**Computed density and mean nearest-neighbour distance of crystals of space group P2_1**

We calculated the density and mean nearest-neighbour distance of 20 crystals of space group P2_1 with PBE. The runs were done in VASP. The table below collects the results. The mean atomic mass follows from the composition. It is not an output of the calculations.

```
crystal,mean atomic mass (u),density (g/cm³),mean nearest-neighbour distance (Å)
Os2BSb,128.26,13.1,2.2496
Pt2SiGe,122.72,12.1,2.4600
GaOs2P,120.29,13.8,2.3552
ZnTl2I2Cl2,114.12,5.0,2.6614
Hf2AsBrO2,90.63,9.0,2.2719
InNi2Sb,88.49,8.7,2.6057
Pd2AsPBr2,79.76,5.8,2.3662
CoAuAs2S2,78.31,7.5,2.3656
ZrTiSe4,75.83,5.5,2.5869
Ru2SiGe,75.71,9.0,2.4279
Ni3PtSi4,60.44,7.7,2.3220
HfNbO4,55.90,8.2,2.0755
ZrHfO4,55.62,7.8,2.0882
Ni2TeCS2,53.52,5.6,2.0250
HfVO4,48.90,7.1,1.9243
Co3NiSi4,43.48,6.6,2.3264
CoNiSi2,43.45,6.5,2.3384
ScAlInN3,38.13,4.7,1.9866
ZrTiO4,33.85,5.1,1.9938
Al2GaPN2,30.45,3.7,2.0029
```

At 2.6614 Å, ZnTl2I2Cl2 shows the largest mean nearest-neighbour distance of the set. HfVO4 shows the smallest, with 1.9243 Å. Crystals with a larger mean nearest-neighbour distance tend to have a higher mean atomic mass. The trend is not strict.

The trend does not hold for ZrTiSe4 and Os2BSb. ZrTiSe4 has a mean nearest-neighbour distance of 2.5869 Å, which is larger than the 2.2496 Å of Os2BSb. Its mean atomic mass of 75.83 u is still lower than the 128.26 u of Os2BSb. The mean nearest-neighbour distance barely separates GaOs2P (2.3552 Å) from CoNiSi2 (2.3384 Å). The mean atomic mass does, with 120.29 u against 43.45 u.